### Crystals that contain gallium and their calculated volume per atom, formation energy and band gap

The following data cover 12 crystals that contain gallium. For each crystal they give the volume per atom, formation energy and band gap, calculated with revPBE in SIESTA 5.4.2.

| crystal | structure | volume per atom (Å³) | formation energy (eV/atom) | band gap (eV) |
|---|---|---|---|---|
| GaInSe3 | R3c | 25.71 | -0.45 | 0.0 |
| GaInS3 | R3c | 21.59 | -0.50 | 0.0 |
| GaIn2As2N | Imm2 | 23.44 | -0.05 | 0.0 |
| AlGa5Sb6 | Cm | 31.15 | -0.19 | 0.0 |
| GaIn2As2P | Imm2 | 27.56 | -0.29 | 0.0 |
| AlGaIn4N6 | Cm | 14.76 | -0.24 | 0.3 |
| Ga3InO6 | R3 | 11.17 | -1.56 | 1.6 |
| AlGa5N6 | Cm | 11.86 | -0.65 | 2.0 |
| TaGaO4 | Cmc2_1 | 13.23 | -2.23 | 2.4 |
| GaInP2N4O2 | P1 | 13.19 | -0.57 | 2.6 |
| GaPN2O | Cm | 12.45 | -0.74 | 3.3 |
| ScTa2GaO8 | Cm | 13.36 | -2.67 | 3.5 |

In most cases, a larger band gap goes with a lower formation energy. A counterexample is found in AlGaIn4N6 and GaInS3. With 0.3 eV against 0.0 eV, AlGaIn4N6 has the larger band gap. With -0.24 eV/atom against -0.50 eV/atom, its formation energy is still higher than that of GaInS3.